## Table of elastic constant C33 and bulk modulus for crystals of three elements

This table holds calculated elastic constant C33 and bulk modulus for 12 crystals of three elements. The method was PET-OMAD-S, run in UPET 0.3.1.

| crystal | C33 (GPa) | bulk modulus (GPa) |
|---|---|---|
| ScGaO3 (R3c) | 247.3 | 184.83 |
| NbAgSi2 (P4/nmm) | 197.3 | 149.55 |
| Al2Cu5Ag (R-3m) | 238.4 | 131.00 |
| CdSnN2 (R3m) | 201.3 | 115.87 |
| Ga2CS (P3m1) | 156.0 | 89.50 |
| LuAlP2 (P3m1) | 115.5 | 67.27 |
| SrAl2As2 (P6_3/mmc) | 104.9 | 56.44 |
| Zn5Te2Se3 (R3m) | 100.8 | 55.94 |
| Hg5Te4Se (I4/mmm) | 92.3 | 52.81 |
| LiLaGe (P6_3mc) | 65.1 | 50.41 |
| LiSiGe (R3m) | 45.0 | 34.26 |
| LuTlTe2 (R-3m) | 55.4 | 33.63 |

The bulk modulus tends to follow the elastic constant C33. It is mostly higher where the elastic constant C33 is higher. Check Al2Cu5Ag and NbAgSi2 for yourself. Al2Cu5Ag has the higher elastic constant C33 (238.4 GPa, against 197.3 GPa for NbAgSi2), yet its bulk modulus (131.00 GPa) is lower than that of NbAgSi2 (149.55 GPa). Averaged over the 3 crystals that contain tellurium, the bulk modulus is 47.46 GPa. Averaged over the others, it is 97.68 GPa. ScGaO3 has the highest bulk modulus in the table, at 184.83 GPa. LuTlTe2 has the lowest, at 33.63 GPa.